## Crystals of space group Amm2 that contain palladium: net spin moment per atom, density of states near the Fermi level and degree of spin polarisation near the Fermi level

The table lists net spin moment per atom, density of states near the Fermi level and degree of spin polarisation near the Fermi level for 8 crystals of space group Amm2 that contain palladium. All values were calculated with PBE in VASP 6.6.1.

```
crystal      net moment per atom (μB)  DOS within 0.2 eV of the Fermi level (states/eV per atom)  degree of spin polarisation (%)
MnFeCoPd                         2.17                                                       0.85                             61.1
Fe3CoNiPd                        1.77                                                       0.87                             66.7
Co9Pd                            1.52                                                       0.88                             66.5
Fe2CoNiPd2                       1.49                                                       0.80                             65.4
MnFeNi5Pd                        1.22                                                       0.71                             46.0
MnFeNi3Pd3                       1.20                                                       0.70                             49.6
CoNi3Pd2                         0.75                                                       1.39                             76.5
Zr3CoPd2Ge3                      0.04                                                       0.64                             16.0
```

The table shows a tendency: a higher degree of spin polarisation near the Fermi level goes mostly with a higher density of states near the Fermi level. Fe3CoNiPd and Co9Pd go against this. Fe3CoNiPd has the higher degree of spin polarisation near the Fermi level (66.7 % against 66.5 %), yet its density of states near the Fermi level is lower: 0.87 states/eV per atom against 0.88 states/eV per atom. The degree of spin polarisation near the Fermi level ranges from 16.0 % for Zr3CoPd2Ge3 to 76.5 % for CoNi3Pd2.